### Electron affinity, ionisation energy and band gap across films with (11-20) faces

Here you will find 15 films with (11-20) faces, each with its electron affinity, ionisation energy and band gap as calculated in VASP at the HSE03 level. All calculations start from structures that had already been relaxed with r2SCAN.

| crystal | crystal structure | film | electron affinity (eV) | ionisation energy (eV) | band gap (eV) |
|---|---|---|---|---|---|
| ScGaN2(11-20) | P3m1 | 10.1 Å | 2.119 | 4.8 | 2.7 |
| SnPb4TeS4(11-20) | R3m | 4.2 Å | 3.065 | 4.8 | 1.7 |
| SnPb4Te3S2(11-20) | R-3m | 8.8 Å | 3.527 | 4.9 | 1.4 |
| Ge4SnTe4Se(11-20) | R3m | 8.4 Å | 4.010 | 5.0 | 1.0 |
| InSb(11-20) | wurtzite | 9.2 Å | 3.593 | 5.1 | 1.5 |
| GeC5(11-20) | P3m1 | 8.3 Å | 4.174 | 5.2 | 1.0 |
| Ga5Sb2As2P(11-20) | R3m | 6.2 Å | 4.592 | 5.2 | 0.6 |
| ScCuTe2(11-20) | P3m1 | 8.5 Å | 3.702 | 5.3 | 1.6 |
| Al2In3As5(11-20) | R3m | 8.4 Å | 3.755 | 5.4 | 1.6 |
| ZnHgTeSe(11-20) | P3m1 | 12.9 Å | 4.435 | 5.7 | 1.3 |
| Al3GaInP5(11-20) | R3m | 7.8 Å | 4.012 | 5.9 | 1.9 |
| Cd2PCl(11-20) | P3m1 | 4.3 Å | 3.492 | 6.0 | 2.5 |
| Cd2HgTeS2(11-20) | P3m1 | 4.3 Å | 3.527 | 6.0 | 2.5 |
| CdHgSeS(11-20) | R3m | 4.2 Å | 3.873 | 6.1 | 2.2 |
| MgZnO2(11-20) | R3m | 6.5 Å | 3.152 | 6.4 | 3.3 |

A larger electron affinity tends to come with a smaller band gap in this table. Al3GaInP5(11-20) does not fit this tendency. Its electron affinity is larger than that of SnPb4Te3S2(11-20) (4.012 eV against 3.527 eV), yet its band gap is larger (1.9 eV against 1.4 eV). Averaged over the 3 crystals that contain selenium, the electron affinity is 4.106 eV. For the rest it is 3.559 eV.